The shear modulus, bulk modulus and volume per atom of 7 crystals of three elements were calculated with SevenNet-l3i5 in SevenNet and are listed below. No calculation is needed for the mean atomic mass, which follows from the formula.

| crystal | structure | shear modulus (GPa) | mean atomic mass (u) | bulk modulus (GPa) | volume per atom (Å³) |
|---|---|---|---|---|---|
| SrSbP | P4/nmm | 12 | 80 | 48 | 29.181 |
| Ga2AsP | I-42d | 35 | 61 | 67 | 22.137 |
| ZrTiS4 | P2_12_12 | 33 | 45 | 74 | 20.963 |
| FeCoSi4 | R-3m | 18 | 38 | 175 | 12.891 |
| Ta6FeNi | Pm-3 | 66 | 150 | 213 | 16.783 |
| ZrCrN2 | P-6 | 40 | 43 | 230 | 10.960 |
| Zr3CN2 | C2/m | 126 | 52 | 233 | 12.616 |

Shear modulus: maximum 126 GPa (Zr3CN2), minimum 12 GPa (SrSbP). Crystals with a higher shear modulus mostly have a higher bulk modulus as well. This does not hold for Ga2AsP and FeCoSi4. The shear modulus of Ga2AsP, 35 GPa, exceeds the 18 GPa of FeCoSi4, but the bulk modulus of Ga2AsP is lower: 67 GPa against 175 GPa. Of the crystals, 3 contain zirconium. Their mean shear modulus is 66 GPa, against 33 GPa for the others.